## Table of c-axis thermal expansion coefficient at 300 K, heat capacity at 300 K and Poisson's ratio for crystals of three elements

None of the numbers below were measured. The c-axis thermal expansion coefficient at 300 K, heat capacity at 300 K and Poisson's ratio of these 13 crystals of three elements were calculated with PBEsol in VASP 6.6.1.

\begin{tabular}{lrrr}
\hline
crystal & c-axis thermal expansion coefficient at 300 K (×10⁻⁶/K) & isobaric heat capacity at 300 K (J/(K·mol of atoms)) & Poisson's ratio \\
\hline
InAlN2 (P3m1) & 2 & 17.86 & 0.3053 \\
Al3P2N (P3m1) & -1 & 19.86 & 0.2993 \\
Al3BAs4 (R3m) & 2 & 21.50 & 0.2671 \\
GaAlSb2 (P3m1) & 5 & 23.34 & 0.2663 \\
PbSnS2 (R-3m) & 17 & 25.20 & 0.2649 \\
K2PdBr4 (P4/mmm) & 74 & 25.70 & 0.2599 \\
GaAlN2 (P3m1) & 3 & 16.60 & 0.2584 \\
InTlTe2 (I4/mcm) & 16 & 25.60 & 0.2560 \\
ZrHfN2 (P-6m2) & 7 & 19.52 & 0.2499 \\
RbLiSe (P4/nmm) & 26 & 24.17 & 0.2486 \\
NaCoO2 (R-3m) & 16 & 18.87 & 0.2462 \\
KNbO2 (P6\_3/mmc) & 13 & 19.97 & 0.2380 \\
NaLiSe (P4/nmm) & 19 & 23.55 & 0.2365 \\
\hline
\end{tabular}

There is a clear tendency here for a larger c-axis thermal expansion coefficient at 300 K to come with a higher heat capacity at 300 K. The trend does not hold for NaCoO2 and Al3BAs4. With 16 ×10⁻⁶/K against 2 ×10⁻⁶/K, NaCoO2 is the one whose c-axis thermal expansion coefficient at 300 K is larger, but its heat capacity at 300 K is lower (18.87 J/(K·mol of atoms) against 21.50 J/(K·mol of atoms)). The comparison of GaAlN2 with Al3P2N also goes against the trend. The c-axis thermal expansion coefficient at 300 K of GaAlN2 is larger (3 ×10⁻⁶/K versus -1 ×10⁻⁶/K), while its heat capacity at 300 K (16.60 J/(K·mol of atoms)) is lower than that of Al3P2N (19.86 J/(K·mol of atoms)). K2PdBr4 has the highest heat capacity at 300 K in the table, at 25.70 J/(K·mol of atoms), and GaAlN2 the lowest, at 16.60 J/(K·mol of atoms).